The following table presents the elastic constant C11 and density of 13 crystals that contain iron, as calculated with PET-OMat-S using UPET.

| crystal | C11 (GPa) | density (g/cm³) |
|---|---|---|
| Fe2Ni2Ir5Si (P4/mmm) | 366.9 | 15.50 |
| Ta2GaFe3 (P6_3/mmc) | 355.4 | 12.21 |
| TaFePb2O6 (P4/mmm) | 309.4 | 9.39 |
| Fe2CoPt (R3m) | 268.8 | 11.83 |
| FeNi6Pt (Fm-3m) | 262.4 | 10.78 |
| MnFeCo2Ni4 (P-4m2) | 240.0 | 8.66 |
| Fe2NiPt2 (I4mm) | 235.6 | 14.02 |
| Fe3Pd2 (I4/mmm) | 225.7 | 9.38 |
| HfFe4Mo (P6_3mc) | 210.8 | 10.61 |
| Zr2FeRuSe2 (R3m) | 200.3 | 7.72 |
| BaFe2PbO6 (P4/mmm) | 184.6 | 7.29 |
| Mn2FeSn (Heusler) | 142.8 | 8.12 |
| AlFeAsN (P3m1) | 87.8 | 4.52 |

A higher elastic constant C11 is, for the most part, accompanied by a higher density. A counterexample is provided by TaFePb2O6 and Fe2NiPt2. With an elastic constant C11 of 309.4 GPa, TaFePb2O6 exceeds the 235.6 GPa of Fe2NiPt2 in this respect, yet its density is lower: 9.39 g/cm³, as opposed to 14.02 g/cm³ for Fe2NiPt2. Whether each of these crystals can be made is not settled by calculations of this type, and some have so far been described only on paper.